### Summary of band gap, ionisation energy and electron affinity for films that contain magnesium

The table below lists the band gap, ionisation energy and electron affinity of 14 films that contain magnesium, as calculated with LDA in GPAW 26.7.0. All crystal structures had been relaxed with PBEsol before the present calculations were made.

| crystal | crystal structure | film | band gap (eV) | ionisation energy (eV) | electron affinity (eV) |
|---|---|---|---|---|---|
| MgCdTe2(11-20) | P3m1 | 6.9 Å | 2.11 | 5.832 | 3.723 |
| Na2Mg2SbAs(110) | Pmma | 6.7 Å | 0.53 | 4.438 | 3.908 |
| MgSe(11-20) | wurtzite | 8.4 Å | 2.72 | 6.528 | 3.805 |
| Mg2Sn(110) | antifluorite | 9.5 Å | 0.28 | 3.921 | 3.640 |
| MgZn2CdTe4(010) | Cm | 4.4 Å | 2.48 | 5.651 | 3.173 |
| MgZnCdTe3(10-10) | P6_3mc | 11.6 Å | 1.48 | 5.540 | 4.056 |
| MgSnO2(010) | P2_1/m | 7.0 Å | 1.70 | 4.908 | 3.213 |
| MgZn3Se2S2(11-20) | P3m1 | 9.8 Å | 2.13 | 6.041 | 3.916 |
| MgWO4(110) | I4_1/amd | 9.5 Å | 3.71 | 7.584 | 3.876 |
| MgF2(100) | rutile | 11.6 Å | 6.32 | 9.828 | 3.507 |
| MgBeO2(11-20) | P3m1 | 13.5 Å | 3.45 | 5.521 | 2.072 |
| Mg4CdO5(10-10) | – | 14 Å, Cd at the surface | 1.43 | 5.834 | 4.406 |
| Mg2AsCl(11-20) | R3m | 10.9 Å | 0.65 | 4.726 | 4.073 |
| MgO(10-10) | wurtzite | 11.4 Å | 2.86 | 5.769 | 2.909 |

In general, crystals with a higher ionisation energy also have a larger band gap, although the relation is not strict. This does not hold for Mg4CdO5(10-10) and MgBeO2(11-20). The ionisation energy is 5.834 eV for Mg4CdO5(10-10) and 5.521 eV for MgBeO2(11-20), whereas the band gap is 1.43 eV for Mg4CdO5(10-10) and 3.45 eV for MgBeO2(11-20), so that the band gap of Mg4CdO5(10-10) is smaller. The band gap ranges from 0.28 eV for Mg2Sn(110) to 6.32 eV for MgF2(100).